### Silver-doped crystals that contain silicon: distance to the site's neighbours and change in volume per atom

The 10 silver-doped crystals that contain silicon in the table come with their distance to the site's neighbours and change in volume per atom. These are r2SCAN results from VASP.

| crystal | crystal structure | defect | mean distance to neighbours (Å) | change in volume (%) |
|---|---|---|---|---|
| Si3GeO8 | Cmmm | Ag-doped, cell of 24 atoms | 2.00 | 5.887 |
| YNi2Si2 | I4/mmm | Ag-doped, cell of 25 atoms | 2.46 | 2.334 |
| Co3NiSi8 | Pm-3m | Ag-doped, cell of 48 atoms | 2.50 | 1.845 |
| PdPtSi | half-Heusler | Ag-doped, cell of 24 atoms | 2.53 | 0.999 |
| NiPtSi2 | P4mm | Ag-doped, cell of 32 atoms | 2.58 | 0.725 |
| Pd2Si | antifluorite | Ag-doped, cell of 24 atoms | 2.54 | 1.061 |
| SrSiO3 | cubic perovskite | Ag-doped, cell of 40 atoms | 2.60 | −0.586 |
| Mg2Si | antifluorite | Ag-doped, cell of 48 atoms | 2.77 | −0.393 |
| SiC | P6_3mc | Ag-doped, cell of 32 atoms | 2.14 | 2.604 |
| HfSiO4 | I4_1/amd | Ag-doped, cell of 36 atoms | 2.30 | 1.134 |

In this table, the change in volume per atom tends to drop as the distance to the site's neighbours rises. Ag-doped YNi2Si2 and Ag-doped HfSiO4 go against this tendency. Ag-doped YNi2Si2 has the larger distance to the site's neighbours (2.46 Å against 2.30 Å), but its change in volume per atom is larger (2.334 % against 1.134 %). The change in volume per atom ranges from −0.586 % for Ag-doped SrSiO3 to 5.887 % for Ag-doped Si3GeO8.